This memo covers 9 crystals of the Cu3Au type. For each, net spin moment per atom and lattice parameter a were calculated with PBEsol, using VASP.

```
crystal,net moment per atom (μB),a (Å)
TmMg3,0.3,4.6623
Ni3Ag,0.4,3.6263
ErAl3,0.6,4.1876
EuSi3,0.0,4.0957
TiFe3,0.9,3.5787
Co3Mo,0.1,3.5399
TiAg3,0.5,4.0805
Ni3Pd,0.6,3.5855
CoAg3,0.4,3.9369
```

In this table the lattice parameter a and the net spin moment per atom show no clear relation.